Crystals of two elements and their calculated volume per atom and density

The table below lists the volume per atom and density of 9 crystals of two elements, all calculated with PBEsol in VASP.

```
crystal,structure,volume per atom (Å³),density (g/cm³)
CsBi,P4/mmm,38.015,7.5
TiTa,P-6m2,17.373,10.9
Pd5Pt3,I4/mmm,14.673,15.8
Pt3Re,I4/mmm,14.728,21.7
TiNb3,P2/m,17.183,7.9
HgP2,P4_32_12,22.642,6.4
Al3Sb,I4/mmm,19.403,4.3
Ge5Pb,P2_1,22.618,7.0
CoRu,P4/mmm,11.699,11.4
```

The volume per atom and the density broadly move in opposite directions: a larger volume per atom usually comes with a lower density. CsBi and Al3Sb run against this tendency. Although the volume per atom of CsBi is larger, 38.015 Å³ as against 19.403 Å³, its density (7.5 g/cm³) is higher than that of Al3Sb (4.3 g/cm³).

That CsBi is denser than Al3Sb while having the larger volume per atom follows from the heavier atoms of CsBi, 171 u on average against 51 u, as density is mean atomic mass over volume per atom. Across the table, the density ranges from 4.3 g/cm³ for Al3Sb to 21.7 g/cm³ for Pt3Re.